The mean nearest-neighbour distance and minimum optical phonon frequency of crystals of space group Cmmm

Below you will find 9 crystals of space group Cmmm. Their mean nearest-neighbour distance and minimum optical phonon frequency were calculated with r2SCAN, and VASP was the program used.

| crystal | mean nearest-neighbour distance (Å) | min. optical phonon at Γ (cm⁻¹) |
|---|---|---|
| SiGeO4 | 1.80 | 196.04 |
| TaAlO4 | 1.94 | 109.33 |
| AlWSe4 | 2.48 | −103.15 |
| VMo | 2.61 | 240.80 |
| AgRe | 2.64 | −39.33 |
| AgW | 2.69 | −56.10 |
| NbMo | 2.77 | 198.10 |
| TaW | 2.78 | 143.03 |
| NbW | 2.79 | 168.90 |

In this set of crystals, the mean nearest-neighbour distance does not tell us much about the minimum optical phonon frequency. The two show no clear connection. Looking down the column, NbW has the largest mean nearest-neighbour distance in the table (2.79 Å), while SiGeO4 has the smallest (1.80 Å). Compare VMo and AgRe: their mean nearest-neighbour distance is nearly the same (2.61 Å and 2.64 Å), but their minimum optical phonon frequency differs clearly (240.80 cm⁻¹ and −39.33 cm⁻¹). Some phonon frequencies in a table like this one can be negative. By convention these stand for imaginary frequencies, which show that the structure is not stable in this form.